For 12 point defects in crystals that contain oxygen, the maximum atomic spin moment and maximum gap near the Fermi level were computed with r2SCAN in VASP 6.6.1. The table shows them. Structure relaxation was done earlier, with PBEsol.

<table>
<tr><th>crystal</th><th>crystal structure</th><th>defect</th><th>max. spin moment of an atom (μB)</th><th>max. gap near the Fermi level (eV)</th></tr>
<tr><td>Mg2ZnO3</td><td>P-3m1</td><td>N-doped, +3% biaxial strain in the (0001) plane, cell of 24 atoms</td><td>0.41</td><td>2.827</td></tr>
<tr><td>Ta2NiO6</td><td>P4_2/mnm</td><td>Ga-doped, cell of 36 atoms</td><td>1.53</td><td>1.764</td></tr>
<tr><td>NaHO</td><td>Pbcm</td><td>H vacancy, cell of 23 atoms</td><td>0.71</td><td>2.685</td></tr>
<tr><td>Mg2TiO4</td><td>Imma</td><td>P-doped, cell of 28 atoms</td><td>0.35</td><td>0.982</td></tr>
<tr><td>MnCuO2</td><td>P-1</td><td>Li-doped, cell of 32 atoms</td><td>3.67</td><td>0.849</td></tr>
<tr><td>SiO2</td><td>P3_221</td><td>16.7% N</td><td>0.58</td><td>3.816</td></tr>
<tr><td>BaTiO3</td><td>R3m</td><td>Rh-doped, cell of 35 atoms</td><td>0.54</td><td>1.810</td></tr>
<tr><td>NaInO2</td><td>R-3m</td><td>Na vacancy, cell of 27 atoms</td><td>0.09</td><td>2.738</td></tr>
<tr><td>AlInCdO4</td><td>R3m</td><td>Hg-doped, +1.5% biaxial strain in the (0001) plane, cell of 28 atoms</td><td>0.14</td><td>1.020</td></tr>
<tr><td>BaSr2O3</td><td>P-3m1</td><td>Sr vacancy, cell of 23 atoms</td><td>0.22</td><td>3.054</td></tr>
<tr><td>YCuO2</td><td>R-3m</td><td>14.3% Cd</td><td>0.20</td><td>1.391</td></tr>
<tr><td>CaMg4O5</td><td>R-3m</td><td>Ca vacancy, cell of 39 atoms</td><td>0.22</td><td>5.020</td></tr>
</table>

The Ca vacancy in CaMg4O5 has the largest maximum gap near the Fermi level in the table (5.020 eV). The smallest maximum gap near the Fermi level belongs to Li-doped MnCuO2 (0.849 eV). Sorting by maximum gap near the Fermi level does not sort the maximum atomic spin moment in any recognizable way.